The table below lists the bulk modulus, effective hole mass, maximum zone-centre phonon frequency without LO shift and minimum optical phonon frequency of 6 crystals of three elements. All values were calculated with PBE+D4 in VASP.

| crystal | bulk modulus (GPa) | hole mass (mₑ) | max. phonon at Γ, no LO shift (cm⁻¹) | min. optical phonon at Γ (cm⁻¹) |
|---|---|---|---|---|
| RbLi2Sb (Heusler) | 24.5 | 0.22 | 223.54 | 92 |
| GaInSe3 (R3m) | 37.9 | 0.69 | 286.24 | 31 |
| InAlSb2 (P-4m2) | 48.6 | 0.09 | 311.43 | 44 |
| Al5AuS8 (F-43m) | 95.9 | 0.89 | 481.76 | 68 |
| Al2SeS (P-6m2) | 33.4 | 0.51 | 483.78 | 26 |
| Li2MgO2 (P-3m1) | 110.7 | 1.25 | 608.51 | 298 |

The effective hole mass and the bulk modulus seem to follow each other: in most cases, a crystal with a larger effective hole mass also has a higher bulk modulus. Al2SeS and InAlSb2 go against this tendency. Al2SeS has the larger effective hole mass of the two (0.51 mₑ against 0.09 mₑ), but its bulk modulus (33.4 GPa) is lower than that of InAlSb2 (48.6 GPa). The effective hole mass ranges from 0.09 mₑ for InAlSb2 up to 1.25 mₑ for Li2MgO2.